**Exercise on films with (100) faces: ionisation energy, minimum direct gap and electron affinity**

The table below lists the ionisation energy, minimum direct gap and electron affinity of 13 films with (100) faces, all calculated with revPBE+D3(BJ) in CP2K. We did not relax the structures again, since they had already been relaxed with PBEsol.

```
crystal	crystal structure	film	ionisation energy (eV)	minimum direct gap (eV)	electron affinity (eV)
K2HgO2(100)	I4/mmm	5.8 Å	2.87	0.49	2.375
AlInBAs3(100)	Imm2	3.8 Å	4.44	0.61	3.829
Si2GeC(100)	Pmn2_1	8.5 Å	4.68	0.76	4.328
AlIn2BN4(100)	I-4	11.4 Å	4.89	0.50	4.516
Al2Ga2InAs5(100)	I-4m2	4.1 Å	4.97	1.45	3.517
AlIn2Cu3O6(100)	C2/m	14.1 Å	5.61	0.24	5.409
La2AlGaO6(100)	I4/m	5.4 Å	5.63	3.59	2.181
MgHg2SeS2(100)	I-4m2	8.4 Å	5.63	1.15	4.478
Ga2InN3(100)	Cmc2_1	9.9 Å	5.99	1.37	4.645
Al2O3(100)	C2/m	5.7 Å	6.98	4.41	2.602
Ga2O3(100)	C2/m	17.9 Å	7.00	2.34	4.669
Mg3H2Cl4(100)	I4/mmm	7.3 Å	7.63	4.53	3.129
SiGeO4(100)	Pmn2_1	5.6 Å	8.07	2.85	5.242
```

In most cases, the crystal with the larger minimum direct gap also has the higher ionisation energy. AlInBAs3(100) and AlIn2Cu3O6(100) go against this. The minimum direct gap is larger for AlInBAs3(100) (0.61 eV) than for AlIn2Cu3O6(100) (0.24 eV), whereas the ionisation energy of AlInBAs3(100), 4.44 eV, is lower than that of AlIn2Cu3O6(100), 5.61 eV. Another case that goes against the trend involves Al2Ga2InAs5(100) and MgHg2SeS2(100). Although the minimum direct gap of Al2Ga2InAs5(100) (1.45 eV) is larger than that of MgHg2SeS2(100) (1.15 eV), the ionisation energy of Al2Ga2InAs5(100) (4.97 eV) is lower than that of MgHg2SeS2(100) (5.63 eV). No crystal in the table exceeds SiGeO4(100) in ionisation energy (8.07 eV), and none falls below K2HgO2(100) (2.87 eV).